Table of change in volume per atom, maximum gap near the Fermi level and distance to the site's neighbours for point defects in crystals that contain yttrium

This table contains 6 point defects in crystals that contain yttrium. Their change in volume per atom, maximum gap near the Fermi level and distance to the site's neighbours were computed with LDA in CP2K.

\begin{tabular}{lrrrrr}
\hline
crystal & crystal structure & defect & change in volume (\%) & max. gap near the Fermi level (eV) & mean distance to neighbours (Å) \\
\hline
Y2C3N6 & C2/m & 8.33\% As & 22.042 & 1.84 & 1.7736 \\
YScO3 & R3c & 16.7\% Cl & 14.444 & 3.93 & 2.6358 \\
YScInN3 & C2/m & 16.7\% Cd & 0.254 & 1.09 & 2.4551 \\
YSc2InN4 & Pmm2 & 6.25\% C, +2\% biaxial strain in the (001) plane & 0.135 & 0.28 & 2.3379 \\
NaYS2 & R-3m & 25\% Cd & -0.494 & 1.52 & 2.8245 \\
Y2Sc5InN8 & C222 & 20\% Ti & -2.497 & 0.20 & 2.1703 \\
\hline
\end{tabular}

The largest maximum gap near the Fermi level in the table is found for YScO3 with 16.7% Cl (3.93 eV), the smallest for Y2Sc5InN8 with 20% Ti (0.20 eV). As a rule, crystals whose maximum gap near the Fermi level is larger also have a larger change in volume per atom. An exception is formed by YScO3 with 16.7% Cl and Y2C3N6 with 8.33% As: YScO3 with 16.7% Cl has the larger maximum gap near the Fermi level (3.93 eV against 1.84 eV), yet its change in volume per atom is smaller (14.444 % against 22.042 %). Crystals that contain indium, 3 in number, average 0.52 eV in maximum gap near the Fermi level, while the remaining crystals average 2.43 eV.